We consider 16 films with (10-10) faces. Their surface energy and mean nearest-neighbour distance, given in the table, are results of MACE-MPA-0 calculations carried out in MACE 0.3.16.

```
crystal            crystal structure    film  surface energy (J/m²)  mean nearest-neighbour distance (Å)
CsCaBr3(10-10)              P6_3/mmc   6.7 Å                    0.1                                 3.06
In6Sb3AsP2(10-10)               P31m  20.1 Å                    0.3                                 2.65
CrTe(10-10)                NiAs type   3.6 Å                    0.4                                 2.81
SmTe(10-10)                NiAs type   3.8 Å                    0.5                                 3.08
MgAl(10-10)                     R-3m   6.1 Å                    0.7                                 2.84
Al(10-10)                   P6_3/mmc   9.9 Å                    0.8                                 2.83
Sc2GaInO6(10-10)               P-3m1   8.7 Å                    0.9                                 2.05
TiS(10-10)                 NiAs type  11.1 Å                    0.9                                 2.42
NiAu(10-10)                     R-3m   4.1 Å                    1.1                                 2.53
AuPt(10-10)                     R-3m   5.8 Å                    1.3                                 2.75
ScAuGe(10-10)                 P6_3mc  14.9 Å                    1.3                                 2.69
Co2Cu(10-10)                   P-3m1   4.3 Å                    2.2                                 2.38
Sc2InN3(10-10)                 P-3m1  11.1 Å                    2.3                                 2.14
HfTi2N3(10-10)                 P-3m1  10.7 Å                    2.5                                 2.07
NbReSi(10-10)                  P-62m   5.9 Å                    2.6                                 2.52
TiVC2(10-10)                    R-3m   4.3 Å                    3.6                                 1.96
```

On the whole, crystals with a higher surface energy have a smaller mean nearest-neighbour distance. One exception is NbReSi(10-10). Its surface energy of 2.6 J/m² exceeds the 0.9 J/m² of Sc2GaInO6(10-10), while its mean nearest-neighbour distance, at 2.52 Å, is larger than that of Sc2GaInO6(10-10), at 2.05 Å.

A second exception is found in Al(10-10) and In6Sb3AsP2(10-10): Al(10-10) has the higher surface energy (0.8 J/m² against 0.3 J/m²), yet its mean nearest-neighbour distance of 2.83 Å is larger than that of In6Sb3AsP2(10-10), which is 2.65 Å. The mean nearest-neighbour distance is largest for SmTe(10-10), which reaches 3.08 Å, and smallest for TiVC2(10-10), which has 1.96 Å.